We calculated effective hole mass, volume per atom and elastic constant C11 for 6 crystals that contain oxygen with rVV10, using the unnamed plane-wave code. The table gives the results.

| crystal | structure | hole mass (mₑ) | volume per atom (Å³) | C11 (GPa) |
|---|---|---|---|---|
| WO2 | P6_3/mmc | 0.444 | 11.75 | 503.4 |
| NiPtO4 | P-3m1 | 2.243 | 11.10 | 296.5 |
| TiSnPb2O6 | P4mm | 0.641 | 14.48 | 190.8 |
| La2MnCdO6 | R-3 | 3.057 | 13.35 | 222.1 |
| Pt4SeS3O4 | P3m1 | 0.594 | 15.09 | 235.6 |
| MgSnO2 | P4mm | 1.730 | 18.11 | 98.2 |

The elastic constant C11 is highest for WO2, at 503.4 GPa, and lowest for MgSnO2, at 98.2 GPa. In most cases, the elastic constant C11 decreases as the volume per atom increases. Against this tendency, WO2 has a larger volume per atom than NiPtO4 (11.75 Å³ against 11.10 Å³) and still a higher elastic constant C11 (503.4 GPa against 296.5 GPa).

Not all of these crystals are necessarily possible to make. Calculations like these do not decide this, and some exist only on paper.